Crystals that contain silicon, calculated densities of states near the Fermi level

The table lists densities of states near the Fermi level for 8 crystals that contain silicon, calculated with optB86b-vdW in VASP. Structures had been relaxed with PBEsol before these calculations. The atomic mass column is taken from the chemical formula alone.

```
crystal   structure  mean atomic mass (u)  DOS within 0.2 eV of the Fermi level (states/eV per atom)
IrSi           Pnma                110.15                                                       0.36
WSiGe          I4mm                 94.85                                                       0.15
ZrPtSi2      Pmn2_1                 85.62                                                       0.28
BaMn2Si2     I4/mmm                 60.68                                                       0.80
ZrTiSiGe       Pmm2                 59.95                                                       0.40
Nb2SiC         R-3m                 56.48                                                       0.67
CoNiSiGe     Pmn2_1                 54.59                                                       0.35
CoNi2Si6       Immm                 38.31                                                       0.15
```

BaMn2Si2 and ZrTiSiGe match in mean atomic mass (60.68 u against 59.95 u) but not in density of states near the Fermi level (0.80 states/eV per atom against 0.40 states/eV per atom). Sorting by the mean atomic mass leaves the density of states near the Fermi level without a clear pattern.